### Elemental crystals compared by mean nearest-neighbour distance and density

For 10 elemental crystals, the table gives the mean nearest-neighbour distance and density as calculated with HSE06 in the unnamed code.

| crystal | structure | mean nearest-neighbour distance (Å) | density (g/cm³) |
|---|---|---|---|
| Pt | fcc | 2.7767 | 21.399 |
| Ru | hcp | 2.6202 | 12.718 |
| Ga | I4/mmm | 2.8802 | 6.266 |
| Pt | R-3m | 2.7215 | 21.271 |
| Pb | I4_1/amd | 3.1997 | 10.777 |
| Pt | hcp | 2.7152 | 21.233 |
| Nb | Cccm | 2.8304 | 8.414 |
| W | bcc | 2.7394 | 19.291 |
| Si | diamond | 2.3554 | 2.318 |
| Si | C2/m | 2.3371 | 2.232 |

The mean nearest-neighbour distance ranges from 2.3371 Å for Si (C2/m) to 3.1997 Å for Pb. In this table, the mean nearest-neighbour distance and the density show no clear relation.